Using VASP with PBE, we obtained the band gap and effective hole mass of 8 crystals that contain gallium, listed below. The geometries used here come from earlier relaxations with PBEsol. Band gaps calculated with PBE are usually smaller than measured ones. Not all of these crystals are known to be makeable, since calculations of this kind cannot show that, and some exist only on paper.

| crystal | structure | band gap (eV) | hole mass (mₑ) |
|---|---|---|---|
| Al3Ga3WO12 | R3 | 3.09 | 2.2 |
| Sc2GaBN4 | Pm | 1.86 | 1.2 |
| Li2AlGaO4 | C2/m | 4.81 | 1.2 |
| AlGaIn2S6 | R3 | 1.01 | 0.7 |
| YSc2Ga2N5 | R-3m | 0.96 | 0.6 |
| GaInSe2 | Pmn2_1 | 0.68 | 0.5 |
| AlGa3In2N6 | P1 | 1.38 | 0.4 |
| GaIn2BN4 | Pm | 0.76 | 0.3 |

As a general tendency, the band gap is larger in crystals whose effective hole mass is larger. YSc2Ga2N5 and AlGa3In2N6 go against this trend: YSc2Ga2N5 has the larger effective hole mass of the two (0.6 mₑ against 0.4 mₑ), yet its band gap is smaller (0.96 eV against 1.38 eV).